**Progress table: formation energy and density of crystals that contain nitrogen**

I have now computed formation energy and density for 9 crystals that contain nitrogen with PBEsol, running SIESTA, and the results are collected in the following table. I list the mean atomic mass for reference. It comes from the chemical formula, not from the calculations.

| crystal | structure | formation energy (eV/atom) | mean atomic mass (u) | density (g/cm³) |
|---|---|---|---|---|
| MgGeN2 | R3m | −0.58 | 31.2 | 4.24 |
| ZrHfTiN3 | P3m1 | −2.17 | 59.9 | 9.11 |
| CsTiCuN2 | P-4m2 | −0.84 | 54.5 | 5.25 |
| TaVN | P4/nmm | −1.15 | 82.0 | 11.93 |
| MgZnNF | P-6m2 | −1.53 | 30.7 | 4.27 |
| Al3P2N | Cmc2_1 | −0.83 | 26.2 | 2.63 |
| AlGa5PN5 | Cm | −0.67 | 39.7 | 5.20 |
| HfTi2CN2 | Immm | −1.78 | 52.4 | 8.39 |
| BaSrHN | Cm | −0.86 | 60.0 | 4.84 |

I see a general tendency for a higher density to go with a higher mean atomic mass. The trend fails for HfTi2CN2 and BaSrHN. HfTi2CN2 leads in density, 8.39 g/cm³ to 4.84 g/cm³, and yet its mean atomic mass of 52.4 u is lower than the 60.0 u of BaSrHN. Density is the mean atomic mass divided by the volume per atom. The atoms of BaSrHN are heavier than those of HfTi2CN2, but its volume per atom is 20.591 Å³ against 10.364 Å³, and this is why BaSrHN ends up the less dense of the two.